On the maximum atomic spin moment, change in volume per atom, gap between filled and empty levels and distance to the site's neighbours of point defects in crystals that contain oxygen

We consider here 15 point defects in crystals that contain oxygen, whose maximum atomic spin moment, change in volume per atom, gap between filled and empty levels and distance to the site's neighbours were computed with r2SCAN+D3(BJ) in the unnamed plane-wave code and are listed in the table that follows.

| crystal | crystal structure | defect | max. spin moment of an atom (μB) | change in volume (%) | gap between filled and empty levels (eV) | mean distance to neighbours (Å) |
|---|---|---|---|---|---|---|
| MgO | rock salt | Pd-doped, cell of 54 atoms | 1.31 | 1.174 | 1.8 | 2.20 |
| HgO | Pnma | N-doped, cell of 32 atoms | 0.66 | 0.397 | 1.3 | 2.04 |
| Al2O3 | R-3c | Ru-doped, cell of 70 atoms | 0.69 | 1.112 | 0.9 | 2.02 |
| MgSnO2 | Pm | In-doped, cell of 24 atoms | 0.08 | 0.799 | 0.3 | 2.33 |
| Ta2O5 | C2/c | 12.5% Ir | 0.89 | -0.764 | 0.3 | 1.96 |
| La3SO3 | R-3 | Sb-doped, cell of 28 atoms | 0.02 | 3.432 | 0.1 | 3.16 |
| Y2O3 | P-3m1 | Ba-doped, cell of 45 atoms | 0.15 | 2.659 | 0.0 | 2.62 |
| AlGaO3 | R-3 | 7.14% Zn | 0.15 | 0.714 | 0.0 | 2.02 |
| SnO2 | rutile | 25% Na | 0.78 | 6.794 | 0.0 | 2.26 |
| GaInO3 | R3c | 12.5% Zn | 0.11 | 0.727 | 0.0 | 2.08 |
| LuVO4 | I4_1/a | Ge-doped, cell of 24 atoms | 0.13 | 0.010 | 0.0 | 1.76 |
| ZrHfO4 | P-4m2 | 25% Y | 0.08 | 2.369 | 0.0 | 2.29 |
| CaGe2O5 | Pbam | In-doped, cell of 32 atoms | 0.24 | 3.852 | 0.0 | 2.10 |
| BaTiO3 | Amm2 | Mo-doped, cell of 40 atoms | 1.00 | -0.256 | 0.0 | 2.02 |
| AlGa3O6 | R3 | Zn-doped, cell of 40 atoms | 0.13 | 0.405 | 0.0 | 2.05 |

On the whole, crystals with a larger change in volume per atom also have a larger distance to the site's neighbours, though the tendency is not without exceptions. Compare In-doped CaGe2O5 with In-doped MgSnO2. With 3.852 % against 0.799 %, In-doped CaGe2O5 has a larger change in volume per atom, yet its distance to the site's neighbours of 2.10 Å is smaller than the 2.33 Å of In-doped MgSnO2. The extremes of distance to the site's neighbours are found in Sb-doped La3SO3 (3.16 Å) and Ge-doped LuVO4 (1.76 Å).